## Calculated Young's modulus and formation energy for crystals that contain aluminium

The table lists the Young's modulus and formation energy of 7 crystals that contain aluminium, as calculated with PET-MAD-S 1.6 in UPET. Values of the mean atomic mass derive from the formula rather than from the calculations.

| crystal | structure | Young's modulus (GPa) | mean atomic mass (u) | formation energy (eV/atom) |
|---|---|---|---|---|
| Mg10Al3In | Cm | 62.31 | 31.34 | -0.027 |
| Al6GaAs7 | R3m | 100.19 | 54.00 | -0.591 |
| LiAlAg2 | Pm-3m | 86.68 | 62.42 | -0.169 |
| AlGaW2B2 | C2/m | 384.48 | 81.00 | -0.256 |
| Zr2AlSb | Pmn2_1 | 153.37 | 82.80 | -0.653 |
| AlGa4InSb6 | P3m1 | 69.19 | 95.94 | -0.218 |
| ZrHf5Al2N2 | Cm | 223.14 | 106.57 | -1.052 |

A Young's modulus of 384.48 GPa is calculated for AlGaW2B2, the highest value in the table. The lowest, 62.31 GPa, belongs to Mg10Al3In. The formation energy mostly decreases as the Young's modulus increases. This does not hold for AlGaW2B2 and Zr2AlSb. The Young's modulus of AlGaW2B2 is higher, 384.48 GPa against 153.37 GPa, while its formation energy is higher, -0.256 eV/atom against -0.653 eV/atom.